Table of substitution energy and maximum gap near the Fermi level for nitrogen-doped crystals that contain oxygen

The table lists the substitution energy and maximum gap near the Fermi level of 16 nitrogen-doped crystals that contain oxygen, calculated with PBEsol in GPAW.

<table>
<tr><th>crystal</th><th>crystal structure</th><th>defect</th><th>substitution energy (eV)</th><th>max. gap near the Fermi level (eV)</th></tr>
<tr><td>Al2O3</td><td>R-3c</td><td>N-doped, cell of 40 atoms</td><td>5.5</td><td>4.48</td></tr>
<tr><td>SiO2</td><td>P3_121</td><td>N-doped, cell of 27 atoms</td><td>5.2</td><td>4.06</td></tr>
<tr><td>YIO</td><td>–</td><td>N-doped, sheet, cell of 24 atoms</td><td>5.5</td><td>3.47</td></tr>
<tr><td>Si3GeO8</td><td>C2/m</td><td>N-doped, cell of 36 atoms</td><td>4.5</td><td>2.90</td></tr>
<tr><td>HfO2</td><td>P4_2/mnm</td><td>N-doped, cell of 24 atoms</td><td>5.4</td><td>2.79</td></tr>
<tr><td>La2TaNbO8</td><td>C2</td><td>N-doped, cell of 24 atoms</td><td>5.2</td><td>2.70</td></tr>
<tr><td>La2O3</td><td>P-3m1</td><td>N-doped, +1.5% biaxial strain in the (0001) plane, cell of 30 atoms</td><td>5.3</td><td>2.43</td></tr>
<tr><td>Ba2ZrHfO6</td><td>P4/mmm</td><td>N-doped, cell of 30 atoms</td><td>5.5</td><td>2.16</td></tr>
<tr><td>Mg3TeO6</td><td>R-3</td><td>N-doped, cell of 40 atoms</td><td>5.4</td><td>1.93</td></tr>
<tr><td>ScAlCu2O4</td><td>P-3m1</td><td>N-doped, cell of 32 atoms</td><td>4.6</td><td>1.79</td></tr>
<tr><td>TiO2</td><td>P4_2/mnm</td><td>N-doped, −1.2% biaxial strain in the (001) plane, cell of 24 atoms</td><td>5.0</td><td>1.29</td></tr>
<tr><td>SnSiO4</td><td>P2_1</td><td>N-doped, cell of 24 atoms</td><td>4.8</td><td>1.04</td></tr>
<tr><td>SrBi2O6</td><td>P-31m</td><td>N-doped, cell of 27 atoms</td><td>4.6</td><td>1.03</td></tr>
<tr><td>SnO2</td><td>P4_2/mnm</td><td>N-doped, −0.8% biaxial strain in the (001) plane, cell of 24 atoms</td><td>4.6</td><td>0.82</td></tr>
<tr><td>VPbO3</td><td>P4mm</td><td>N-doped, cell of 30 atoms</td><td>2.5</td><td>0.63</td></tr>
<tr><td>Na2Mn3O7</td><td>P-1</td><td>N-doped, cell of 24 atoms</td><td>3.6</td><td>0.40</td></tr>
</table>

- At 4.48 eV, the maximum gap near the Fermi level of N-doped Al2O3 is the largest in the table. That of N-doped Na2Mn3O7, 0.40 eV, is the smallest.
- On the whole, the substitution energy is higher where the maximum gap near the Fermi level is larger.
- The tendency does not hold for N-doped SiO2 and N-doped Ba2ZrHfO6. Although N-doped SiO2 has the larger maximum gap near the Fermi level of the two (4.06 eV, 2.16 eV), its substitution energy of 5.2 eV is lower than the 5.5 eV of N-doped Ba2ZrHfO6.

Energies are given for neutral defects, taking the pure elements as the source and sink of atoms.